Below are density of states near the Fermi level, defect formation energy and outward shift of the neighbours of 11 point defects in crystals that contain carbon, all computed with PBE using the unnamed plane-wave code.

| crystal | crystal structure | defect | DOS within 0.4 eV of the Fermi level (states/eV per atom) | defect formation energy (eV) | mean outward shift of neighbours (Å) |
|---|---|---|---|---|---|
| Ti2C | Fd-3m | C vacancy, cell of 23 atoms | 0.745 | 3.04 | 0.02 |
| W2SiC | P6_3/mmc | Si vacancy, cell of 31 atoms | 0.472 | 0.84 | 0.02 |
| TaC | P6_3mc | C vacancy (site 3 of 3), cell of 35 atoms | 0.429 | 1.33 | -0.21 |
| Ti3Ta3Si2C4 | P3m1 | Ta vacancy (site 1 of 3), cell of 47 atoms | 0.334 | 2.56 | 0.00 |
| VSi3C4 | P3m1 | Si vacancy (site 2 of 3), cell of 31 atoms | 0.305 | 5.77 | 0.23 |
| ZrHfC2 | R-3m | Hf vacancy, +1% biaxial strain in the (0001) plane, cell of 31 atoms | 0.300 | 9.38 | 0.10 |
| Hf2CN | C2/m | Hf vacancy (site 1 of 3), cell of 23 atoms | 0.295 | 5.95 | 0.10 |
| Si2GeSnC2 | P3m1 | Sn vacancy, cell of 23 atoms | 0.253 | 3.58 | 0.05 |
| ZrTi2C3 | P-3m1 | C vacancy (next to 3 Ti and 3 Zr), cell of 23 atoms | 0.249 | 0.98 | 0.07 |
| Zr5C2N3 | R-3m | Zr vacancy (site 3 of 3), cell of 39 atoms | 0.217 | 3.54 | 0.12 |
| Zr2CN | P4/mmm | Zr vacancy (next to 2 C and 4 N), cell of 31 atoms | 0.206 | 4.94 | 0.12 |

The C vacancy in Ti2C shows the highest density of states near the Fermi level here (0.745 states/eV per atom), while the Zr vacancy in Zr2CN shows the lowest (0.206 states/eV per atom). A larger outward shift of the neighbours mostly goes with a lower density of states near the Fermi level. This does not hold for the Si vacancy in VSi3C4 and the C vacancy in ZrTi2C3. Although the Si vacancy in VSi3C4 has the larger outward shift of the neighbours (0.23 Å against 0.07 Å), its density of states near the Fermi level of 0.305 states/eV per atom is higher than the 0.249 states/eV per atom of the C vacancy in ZrTi2C3. Mean density of states near the Fermi level: 0.243 states/eV per atom for the 4 crystals that contain zirconium, 0.405 states/eV per atom for the others. The energies given are for neutral defects and for exchange of atoms with the pure elements.